We calculated the elastic constant C44, elastic constant C11, effective electron mass and Debye temperature of 7 crystals that contain tungsten. The method was PBEsol, and the program was VASP.

| crystal | C44 (GPa) | C11 (GPa) | electron mass (mₑ) | elastic Debye temperature (K) |
|---|---|---|---|---|
| ScInW2O8 (P-3m1) | 12.74 | 91.51 | 1.17 | 238.12 |
| WPbO4 (I4_1/a) | 23.20 | 114.84 | 0.97 | 234.22 |
| CaWO4 (I4_1/a) | 28.00 | 142.82 | 3.42 | 307.16 |
| CaWO4 (I4_1/amd) | 21.15 | 150.41 | 1.12 | 305.82 |
| Ba2CaWO6 (I4/m) | 29.85 | 198.58 | 0.81 | 371.08 |
| Mg6WSeO12 (R-3) | 81.88 | 251.90 | 0.73 | 608.66 |
| GaWBiO6 (P312) | 67.74 | 267.50 | 0.68 | 393.62 |

The effective electron mass is largest for CaWO4 (I4_1/a) (3.42 mₑ) and smallest for GaWBiO6 (0.68 mₑ). As a rule, the elastic constant C11 is lower where the effective electron mass is larger. The rule does not always hold. Among the departures from this tendency is CaWO4 (I4_1/a). Its effective electron mass of 3.42 mₑ exceeds the 1.17 mₑ of ScInW2O8, whereas its elastic constant C11 (142.82 GPa) is higher than the 91.51 GPa found for ScInW2O8. The effective electron mass averages 1.78 mₑ over the 3 crystals that contain calcium. Over the other crystals it averages 0.89 mₑ.